# Values of Debye temperature, Poisson's ratio and maximum zone-centre phonon frequency without LO shift calculated for crystals of three elements

Below are the Debye temperature, Poisson's ratio and maximum zone-centre phonon frequency without LO shift of 11 crystals of three elements, obtained from SevenNet-l3i5 calculations in SevenNet 0.13.0.

```
crystal               elastic Debye temperature (K)  Poisson's ratio  max. phonon at Γ, no LO shift (cm⁻¹)
AlInMo6 (Pm-3)                               366.13            0.373                                 314.7
YAlGa (Cmcm)                                 257.07            0.358                                 264.7
HfNbNi2 (P4/mmm)                             221.73            0.423                                 256.4
Ga2Co3Sn2 (Cm)                               289.85            0.358                                 247.4
VNiAs (half-Heusler)                         250.16            0.408                                 211.8
NiPd5Ge3 (Amm2)                              235.03            0.409                                 241.4
CuBiO3 (R-3c)                                296.57            0.331                                 496.9
FeCoB2 (P2_1/m)                              603.82            0.340                                 611.4
Si2GeSn3 (P3m1)                              233.52            0.304                                 334.5
Cr3InN4 (Pm-3m)                              560.03            0.312                                 588.8
CuAg5Sn2 (Pmm2)                              144.13            0.432                                 138.2
```

FeCoB2 has the highest maximum zone-centre phonon frequency without LO shift in the table, at 611.4 cm⁻¹, and CuAg5Sn2 the lowest, at 138.2 cm⁻¹. The Poisson's ratio broadly decreases as the maximum zone-centre phonon frequency without LO shift increases across the table.

The trend does not hold for FeCoB2 relative to Si2GeSn3. The maximum zone-centre phonon frequency without LO shift is higher for FeCoB2 (611.4 cm⁻¹) than for Si2GeSn3 (334.5 cm⁻¹), while the Poisson's ratio is higher for FeCoB2 (0.340) than for Si2GeSn3 (0.304). Of the crystals listed, 3 contain nickel. Their maximum zone-centre phonon frequency without LO shift averages 236.5 cm⁻¹, that of the others 374.6 cm⁻¹.